Ionisation energy and band gap results for films with (100) faces

This record gives calculated ionisation energy and band gap for 12 films with (100) faces. The calculations were run in VASP with PBE+D4. The structures were not relaxed in these runs. They had been relaxed earlier with PBE.

```
crystal         crystal structure                    film  ionisation energy (eV)  band gap (eV)
MgSiO3(100)                  C2/m                  18.8 Å                   7.698           4.38
KAlClF3(100)                    –  7 Å, Cl at the surface                   7.786           5.13
CaMgH4(100)                P2_1/m                   5.8 Å                   5.694           2.80
Zn2CdSeS2(100)               Imm2                   4.0 Å                   5.828           2.31
InHO2(100)                 Pmn2_1                  16.7 Å                   6.407           1.52
KAlBrF3(100)                    –  7 Å, Br at the surface                   7.019           4.44
Ga2O3(100)                   C2/m                   6.1 Å                   7.051           2.03
KAlF4(100)                      –   7 Å, F at the surface                   9.062           6.37
Al2O3(100)                   C2/m                  17.4 Å                   6.825           4.29
KAlHF3(100)                     –   7 Å, H at the surface                   7.197           5.58
Mg5TeSe3S(100)               Imm2                   8.6 Å                   5.467           2.02
In2Se3(100)                  Imm2                   6.2 Å                   5.746           1.41
```

The band gap was largest for KAlF4(100) (6.37 eV) and smallest for In2Se3(100) (1.41 eV). A larger band gap mostly went together with a higher ionisation energy. CaMgH4(100) and InHO2(100) went against this trend. CaMgH4(100) had the larger band gap of the two (2.80 eV against 1.52 eV), yet its ionisation energy was lower: 5.694 eV against 6.407 eV. The band gap of Ga2O3(100) (2.03 eV) was close to that of Mg5TeSe3S(100) (2.02 eV), while the ionisation energy differed markedly, at 7.051 eV and 5.467 eV. Of the entries, 5 contain aluminium. Their mean band gap was 5.16 eV, against 2.35 eV for the others.